**Crystals of the NiAs type: calculated Fermi velocities**

The Fermi velocities of 12 crystals of the NiAs type were calculated with LDA in Elk, and the results are collected in the following table. We start from structures that had already been relaxed with r2SCAN. Unlike the other columns, the mean atomic mass needs no calculation of this kind, since it follows from the formula.

```
crystal	mean atomic mass (u)	mean Fermi velocity (×10⁵ m/s)
NbS	62.5	2.89
TiSb	84.8	2.40
FeTe	91.7	2.71
InAs	94.9	7.58
HfN	96.2	4.99
TiN	30.9	4.01
PtTe	161.3	6.58
SiGe	50.4	11.09
CuSn	91.1	11.24
PdTe	117.0	5.88
PdSe	92.7	4.77
NiSb	90.2	6.09
```

The Fermi velocity ranges from 2.40 ×10⁵ m/s for TiSb up to 11.24 ×10⁵ m/s for CuSn. If we compare the Fermi velocity with the mean atomic mass, no clear pattern emerges from these crystals.